The table lists longitudinal speed of sound, minimum optical phonon frequency and volume per atom for 11 crystals that contain silicon. All values were calculated with MACE-MPA-0 in MACE.

| crystal | longitudinal speed of sound (km/s) | min. optical phonon at Γ (cm⁻¹) | volume per atom (Å³) |
|---|---|---|---|
| Zr6AlSiC4 (P-6m2) | 7.526 | 62.87 | 15.57 |
| HfTaSi (Pnma) | 5.080 | 81.71 | 17.45 |
| NbWSi2Ge2 (Amm2) | 6.375 | 128.11 | 14.88 |
| TiSiN2O (Cm) | 7.563 | 130.78 | 13.20 |
| PdPtSi2 (Pmn2_1) | 5.036 | 47.50 | 14.95 |
| Sc2SiO5 (Cmc2_1) | 8.638 | 112.43 | 11.71 |
| Nb2NiSi2 (Immm) | 7.441 | 110.46 | 14.20 |
| WSiSn (Cmcm) | 5.186 | 95.69 | 16.31 |
| VSiGe (P4mm) | 6.689 | 81.37 | 13.67 |
| PtIr7SiGe7 (Cm) | 4.417 | 36.80 | 15.84 |
| HfWSi4 (Cmmm) | 6.067 | 109.27 | 14.54 |

The volume per atom and the longitudinal speed of sound tend to move in opposite directions in this table. Compare Zr6AlSiC4 with HfWSi4. The volume per atom is 15.57 Å³ for Zr6AlSiC4 and 14.54 Å³ for HfWSi4. The longitudinal speed of sound is 7.526 km/s for Zr6AlSiC4 and 6.067 km/s for HfWSi4, so Zr6AlSiC4 has the higher longitudinal speed of sound despite its larger volume per atom. The largest volume per atom is found for HfTaSi, with 17.45 Å³. The smallest is found for Sc2SiO5, with 11.71 Å³.